## Electron affinity, ionisation energy and band gap of films that contain oxygen

In this table, 7 films that contain oxygen appear with their electron affinity, ionisation energy and band gap. None of the numbers were measured. All were calculated with BEEF-vdW in VASP. Before these calculations, the crystal structures had been relaxed with HSE06.

```
crystal           crystal structure    film  electron affinity (eV)  ionisation energy (eV)  band gap (eV)
Ba3MoO6(010)                   C2/m   6.0 Å                   2.552                   4.576          2.024
La2MgHfO6(11-20)                R-3   8.6 Å                   2.569                   6.030          3.462
LaZnPO(100)                  P4/nmm  12.0 Å                   2.872                   4.115          1.242
LaBiTeO2(100)                  I4mm   4.0 Å                   3.092                   4.649          1.557
RbReO4(001)                  I4_1/a  13.0 Å                   3.414                   7.844          4.430
AlCuO2(10-10)              P6_3/mmc   7.4 Å                   3.608                   5.036          1.427
SnO2(110)                      Pbcn   7.3 Å                   5.998                   7.577          1.579
```

Crystals with a higher ionisation energy mostly have a larger band gap as well, though the rule does not hold for every pair. For AlCuO2(10-10) and Ba3MoO6(010) the tendency is reversed: ionisation energy 5.036 eV against 4.576 eV, band gap 1.427 eV against 2.024 eV, so AlCuO2(10-10) has the higher ionisation energy but the smaller band gap. At the top end of the band gap range stands RbReO4(001) with 4.430 eV. The bottom end is LaZnPO(100) with 1.242 eV.